This table gives calculated formation energy and density of states near the Fermi level for 10 crystals of three elements. The calculations used MS-B86bl and were run in VASP 6.6.1.

\begin{tabular}{lrrr}
\hline
crystal & structure & formation energy (eV/atom) & DOS within 0.2 eV of the Fermi level (states/eV per atom) \\
\hline
Ti2PtSi2 & P4/mbm & -0.91 & 0.595 \\
HfTaAl4 & F-43m & -0.29 & 0.456 \\
Ti2IrSi2 & P4/mbm & -0.90 & 0.480 \\
Ti2PdSi2 & P4/mbm & -0.80 & 0.501 \\
ZrZnNi4 & F-43m & -0.42 & 0.627 \\
ZrNi4Sn & F-43m & -0.42 & 0.841 \\
MgAuAs & P6\_3mc & -0.40 & 0.203 \\
Zr2AlN & R-3m & -1.04 & 0.360 \\
Hf2AlN & R-3m & -0.99 & 0.330 \\
HfNiGe & P6\_3mc & -0.79 & 0.243 \\
\hline
\end{tabular}

No clear relation between the density of states near the Fermi level and the formation energy is apparent in this table. Among these crystals, ZrNi4Sn shows the highest density of states near the Fermi level (0.841 states/eV per atom), while MgAuAs shows the lowest (0.203 states/eV per atom).